Calculated density, formation energy and mean nearest-neighbour distance for crystals of three elements

For this table we calculated the density, formation energy and mean nearest-neighbour distance of 7 crystals of three elements, using SevenNet-0 as implemented in SevenNet. The mean atomic mass column needs no calculation of its own, since the formula fixes it.

\begin{tabular}{lrrrr}
\hline
crystal & density (g/cm³) & formation energy (eV/atom) & mean nearest-neighbour distance (Å) & mean atomic mass (u) \\
\hline
Hf5GeN8 (Pm) & 8.342 & -1.31 & 2.007 & 77 \\
ZrTiSe4 (P-4m2) & 5.529 & -1.04 & 2.711 & 76 \\
TaBiO4 (I4\_1/a) & 9.164 & -2.24 & 1.987 & 76 \\
Hf3NbO8 (P-4m2) & 9.336 & -3.22 & 2.057 & 63 \\
Al4CuPt (I422) & 6.465 & -0.52 & 2.603 & 61 \\
ZrV2N3 (I4/mmm) & 6.471 & -1.16 & 2.011 & 39 \\
ScAlN2 (R-3m) & 4.138 & -1.54 & 2.132 & 25 \\
\hline
\end{tabular}

Among the crystals in the table, Hf3NbO8 has the highest density at 9.336 g/cm³, and ScAlN2 has the lowest at 4.138 g/cm³. The density mostly runs against the mean nearest-neighbour distance: when the mean nearest-neighbour distance is larger, the density is usually lower. One exception is Hf3NbO8. Its mean nearest-neighbour distance is larger than that of Hf5GeN8 (2.057 Å against 2.007 Å), yet its density is higher (9.336 g/cm³ against 8.342 g/cm³). With a mean nearest-neighbour distance of 1.987 Å for TaBiO4 and 2.011 Å for ZrV2N3, the two are almost equal in mean nearest-neighbour distance. Their density values, 9.164 g/cm³ and 6.471 g/cm³, are not.